VASP calculations with PBEsol+U give the maximum atomic spin moment and band gap listed here for 7 crystals of space group Cm. Atomic positions and cells were first relaxed with PBEsol. Mean atomic mass is fixed by the formula, so it is not a result of these calculations.

| crystal | mean atomic mass (u) | max. spin moment of an atom (μB) | band gap (eV) |
|---|---|---|---|
| MnZnS2 | 46 | 4.42 | 2.235 |
| Mn2MoGeO7 | 35 | 4.55 | 1.294 |
| TiMn2MoO7 | 33 | 4.53 | 1.223 |
| Mn2MoSiO7 | 31 | 4.54 | 1.049 |
| MnZnTe2 | 94 | 4.46 | 1.576 |
| MnCd2Te3 | 110 | 4.49 | 1.174 |
| MnZnSe2 | 70 | 4.46 | 1.568 |

Mn2MoGeO7 has the largest maximum atomic spin moment in the table, 4.55 μB, and MnZnS2 the smallest, 4.42 μB. A smaller band gap is mostly found in crystals whose maximum atomic spin moment is larger. An exception: Mn2MoGeO7 has a larger maximum atomic spin moment than MnCd2Te3 (4.55 μB against 4.49 μB), while its band gap is larger (1.294 eV against 1.174 eV).